# Computed density, Debye temperature and shear modulus of crystals that contain boron

The table below lists the density, Debye temperature and shear modulus of 10 crystals that contain boron, all calculated with PBE in GPAW.

```
crystal,structure,density (g/cm³),elastic Debye temperature (K),shear modulus (GPa)
Zr2TaB6,R-3m,8.02,807,223.61
TaNb2B6,R-3m,8.63,773,209.23
TaB2,P6/mmm,12.16,641,202.18
Nb2MoB6,R-3m,7.02,819,188.73
LuY2B6,R-3m,6.54,709,159.48
CeB6,Pm-3m,4.88,756,118.97
B3SbAs2,Imm2,5.50,585,108.67
Sc3SnB,Pm-3m,4.37,482,69.75
NiB,CsCl type,7.24,496,62.52
Ga3BP4,P-43m,3.84,494,60.52
```

- In this set, the Debye temperature was highest for Nb2MoB6, with 819 K, and lowest for Sc3SnB, with 482 K.
- Crystals with a higher Debye temperature mostly had a higher shear modulus as well.
- The tendency did not hold for Nb2MoB6 and TaNb2B6. Although the Debye temperature of Nb2MoB6 was higher (819 K, compared with 773 K), its shear modulus came out lower (188.73 GPa, compared with 209.23 GPa).
- The tendency was also broken by CeB6 and TaB2. At 756 K, the Debye temperature of CeB6 was higher than the 641 K of TaB2, but the shear modulus of CeB6, at 118.97 GPa, was lower than the 202.18 GPa found for TaB2.